For 12 crystals of two elements, the density and maximum zone-centre phonon frequency without LO shift were computed with PBE+D3 using CP2K, and the results are collected in the following table. Unlike the other columns, the mean atomic mass is obtained directly from the composition.

| crystal | structure | density (g/cm³) | max. phonon at Γ, no LO shift (cm⁻¹) | mean atomic mass (u) |
|---|---|---|---|---|
| RbAu | CsCl type | 6.98 | 76.3 | 141.2 |
| LiCl | wurtzite | 1.75 | 390.6 | 21.2 |
| AgCl | rock salt | 5.58 | 98.0 | 71.7 |
| SrCd | CsCl type | 5.00 | 97.4 | 100.0 |
| SiC | R-3m | 3.04 | 893.9 | 20.0 |
| Sb2S3 | R-3m | 4.62 | 286.2 | 67.9 |
| LiAg | CsCl type | 6.41 | 347.5 | 57.4 |
| Li3Ga | Fm-3m | 2.44 | 404.5 | 22.6 |
| Li2Te | antifluorite | 3.56 | 327.3 | 47.2 |
| RbC8 | P6/mmm | 2.44 | 1349.2 | 20.2 |
| LuF3 | P-3m1 | 6.79 | 432.2 | 58.0 |
| CdAg | CsCl type | 9.42 | 116.6 | 110.1 |

An inverse relation between mean atomic mass and maximum zone-centre phonon frequency without LO shift is observed: a higher mean atomic mass mostly goes with a lower maximum zone-centre phonon frequency without LO shift. A counterexample is LuF3, whose mean atomic mass (58.0 u) is higher than that of LiCl (21.2 u) but whose maximum zone-centre phonon frequency without LO shift (432.2 cm⁻¹) is higher than the value for LiCl (390.6 cm⁻¹). The lowest maximum zone-centre phonon frequency without LO shift was calculated for RbAu, 76.3 cm⁻¹, whereas RbC8 reaches the highest maximum zone-centre phonon frequency without LO shift in the set, 1349.2 cm⁻¹.